The rows hold 10 crystals of space group Pm that contain nitrogen. Their band gaps are calculated values, obtained with revPBE in GPAW. All crystal structures had been relaxed with PBEsol before these calculations. Unlike the other values, mean atomic mass is taken directly from the formula.

```
crystal       band gap (eV)  mean atomic mass (u)
Si3Ge3N8              3.381                  29.6
Si2Ge3SnN8            2.310                  36.1
YAlGa2N4              1.767                  38.9
SiGe4SnN8             1.974                  39.2
AlGa6InN8             1.589                  42.0
Ge5SnN8               1.641                  42.4
HfSi2GeSn2N8          1.544                  46.9
In3BN4                0.247                  51.4
Hf3Si2GeN8            2.155                  55.5
TaNbCN                0.000                  75.0
```

- Sort the rows by mean atomic mass, and the band gap mostly falls.
- Exceptions exist. Take Hf3Si2GeN8: its mean atomic mass, 55.5 u, is higher than that of AlGa6InN8, 42.0 u. Yet its band gap, 2.155 eV, is larger than that of AlGa6InN8, 1.589 eV.
- Si3Ge3N8 has the largest band gap in the table, 3.381 eV. TaNbCN has the smallest band gap, 0.000 eV.
- The crystals that contain germanium, 6 of them, have a mean band gap of 2.167 eV. For those that do not, it is 0.901 eV.